# Computed formation energy and effective hole mass of crystals that contain lutetium

Calculated formation energy and effective hole mass for 14 crystals that contain lutetium are given in the table. The calculations used r2SCAN as implemented in the unnamed plane-wave code.

| crystal | structure | formation energy (eV/atom) | hole mass (mₑ) |
|---|---|---|---|
| Lu4GeSnTe2 | I-4 | -0.6441 | 0.58 |
| Lu3YNi4Sb4 | P-43m | -0.9701 | 0.21 |
| LuAgSeS | I4_1md | -1.4168 | 0.53 |
| LuYSc8Ga2N12 | C2/m | -1.7485 | 0.36 |
| Lu2YN3 | Immm | -2.0368 | 0.36 |
| LuInO3 | R-3c | -2.6657 | 0.84 |
| LuScNb2O8 | I-4m2 | -3.2323 | 1.43 |
| KLuTi2O6 | Amm2 | -3.2386 | 1.46 |
| Lu3GaO6 | R-3 | -3.4131 | 2.03 |
| LuTaO4 | Cmc2_1 | -3.4205 | 1.86 |
| LaLuAl2O6 | P4/mmm | -3.5006 | 0.84 |
| LuYTa2O8 | C2 | -3.5434 | 1.84 |
| LaLuO3 | R-3c | -3.7446 | 0.97 |
| GdLu4Y3O12 | Pm | -3.7904 | 1.04 |

On the whole, the effective hole mass runs against the formation energy: where the formation energy is higher, the effective hole mass is usually smaller. This does not hold for Lu3GaO6 and GdLu4Y3O12. Although the formation energy of Lu3GaO6 is higher (-3.4131 eV/atom compared with -3.7904 eV/atom), its effective hole mass is larger (2.03 mₑ compared with 1.04 mₑ). LaLuAl2O6 and LuYTa2O8 are practically equal in formation energy (-3.5006 eV/atom, -3.5434 eV/atom) yet differ clearly in effective hole mass (0.84 mₑ, 1.84 mₑ). The 9 crystals that contain oxygen have a mean effective hole mass of 1.37 mₑ, against 0.41 mₑ for the others. Lu3YNi4Sb4 shows the smallest effective hole mass (0.21 mₑ), and Lu3GaO6 the largest (2.03 mₑ).